Point defects in crystals that contain germanium: maximum shift of a host atom, outward shift of the neighbours and defect formation energy

Below you will find 15 point defects in crystals that contain germanium. Their maximum shift of a host atom, outward shift of the neighbours and defect formation energy were computed with MACE-MPA-0 in MACE.

```
crystal     crystal structure                                                                         defect  max. shift of a host atom (Å)  mean outward shift of neighbours (Å)  defect formation energy (eV)
WMoSi2Ge2                Amm2                                             W-on-Mo antisite, cell of 36 atoms                            0.0                                 0.007                          0.52
Co4SiGe                Pmc2_1                                            Co-on-Si antisite, cell of 24 atoms                            0.1                                 0.014                          2.04
Mg2GeSnO6                  R3                              Ge-on-Mg antisite (site 1 of 2), cell of 40 atoms                            0.1                                 0.031                          4.07
FeGe                    P2_13                                                   Fe vacancy, cell of 31 atoms                            0.1                                -0.028                          0.70
Nb3Ge                   Pm-3n                                                   Nb vacancy, cell of 31 atoms                            0.2                                -0.011                          1.69
SiGeN2O                    Cm                                            Ge-on-Si antisite, cell of 30 atoms                            0.2                                 0.096                          2.77
Mg4SiGeO8                Ima2                                     Mg vacancy (site 3 of 4), cell of 27 atoms                            0.2                                 0.133                          7.98
Al2Ga2GeO8               C2/m                            O vacancy (next to 2 Al and 1 Ge), cell of 25 atoms                            0.2                                 0.058                          5.40
MgGeN2                   P3m1  Ge-on-Mg antisite, +1.6% biaxial strain in the (0001) plane, cell of 36 atoms                            0.2                                -0.159                          1.01
Si9Ge3N16                  P1                                     N vacancy (site 7 of 16), cell of 27 atoms                            0.2                                -0.101                          3.78
Mg2SiGeO6                  R3                                     Mg vacancy (site 1 of 2), cell of 39 atoms                            0.2                                 0.069                          7.24
Li2CdGeO4              C222_1                                                   Cd vacancy, cell of 31 atoms                            0.3                                 0.130                          4.57
SiGe3                   P-6m2                           Ge vacancy (next to 1 Ge and 3 Si), cell of 31 atoms                            0.4                                -0.205                          2.71
Si2Ge3C3                 P3m1                                     Ge vacancy (site 2 of 3), cell of 31 atoms                            0.4                                -0.301                         -1.56
Si13Ge3                    Cm                                    Si vacancy (site 2 of 13), cell of 31 atoms                            0.5                                -0.259                          2.50
```

The defect formation energy ranges from -1.56 eV for the Ge vacancy in Si2Ge3C3 up to 7.98 eV for the Mg vacancy in Mg4SiGeO8. Crystals with a larger outward shift of the neighbours tend to have a higher defect formation energy as well, though not in every case. The tendency does not hold for the W-on-Mo antisite in WMoSi2Ge2 and the Ge vacancy in SiGe3. The outward shift of the neighbours of the W-on-Mo antisite in WMoSi2Ge2 is 0.007 Å and that of the Ge vacancy in SiGe3 is -0.205 Å, but the defect formation energy of the W-on-Mo antisite in WMoSi2Ge2 (0.52 eV) is lower than that of the Ge vacancy in SiGe3 (2.71 eV). Crystals that contain oxygen (6 of them) have a mean defect formation energy of 5.34 eV, whereas the other crystals average 1.49 eV.

The defects are neutral, and their energies are for atoms exchanged with the pure elements.